## The minimum direct gap and mean nearest-neighbour distance of crystals of space group Pm

The values in the table below are the minimum direct gap and mean nearest-neighbour distance of 11 crystals of space group Pm, calculated with PBEsol using VASP. Unlike the other columns, the mean atomic mass was not calculated but simply taken from the formula.

```
crystal      minimum direct gap (eV)  mean nearest-neighbour distance (Å)  mean atomic mass (u)
ScAlB2N4                        2.38                                 1.65                 18.70
RbNaH2O2                        2.57                                 1.48                 23.75
ZrTi3O8                         3.15                                 1.86                 30.23
Mg3Zn2CdO6                      1.12                                 1.99                 34.34
Al2AsP                          1.25                                 2.40                 39.96
Sc4AlIn3N8                      1.24                                 2.21                 41.46
Sc3Ga3In2N8                     1.32                                 2.01                 42.86
ZrHfGeSnO8                      2.04                                 2.00                 49.09
TaSbO5                          1.98                                 1.92                 54.67
Zn3HgTe2Se2                     0.20                                 2.52                101.23
Zn3CdTe4                        0.96                                 2.65                102.37
```

The mean nearest-neighbour distance tends to move opposite to the minimum direct gap, in the sense that crystals whose minimum direct gap is larger mostly have a smaller mean nearest-neighbour distance. Al2AsP and Mg3Zn2CdO6 go against the trend. With a minimum direct gap of 1.25 eV, Al2AsP lies above Mg3Zn2CdO6 at 1.12 eV, while its mean nearest-neighbour distance is larger, at 2.40 Å against 1.99 Å. No crystal in the table has a mean nearest-neighbour distance above that of Zn3CdTe4, which is 2.65 Å, or below that of RbNaH2O2, which is 1.48 Å.